**Volume per atom, formation energy, effective hole mass and lattice parameter b for a set of crystals of space group R3m**

This table contains the volume per atom, formation energy, effective hole mass and lattice parameter b of 6 crystals of space group R3m. All values were obtained from calculations with r2SCAN in VASP 6.6.1.

```
crystal      volume per atom (Å³)  formation energy (eV/atom)  hole mass (mₑ)  b (Å)
AlGa4Sb5                     29.0                       -0.23           0.077  4.348
Sn2Pb3Te4Se                  32.7                       -0.44           0.110  4.523
Al3Ga2Sb5                    29.3                       -0.24           0.134  4.360
AlGa4As5                     22.8                       -0.49           0.143  4.009
Al3Ga2As5                    22.8                       -0.56           0.206  4.013
Zn4CdTe4Se                   28.6                       -0.58           0.306  4.320
```

Of the crystals in the table, Sn2Pb3Te4Se has the largest lattice parameter b (4.523 Å) and AlGa4As5 the smallest (4.009 Å). The lattice parameter b and the volume per atom tend to increase together: crystals with a larger lattice parameter b mostly show a larger volume per atom.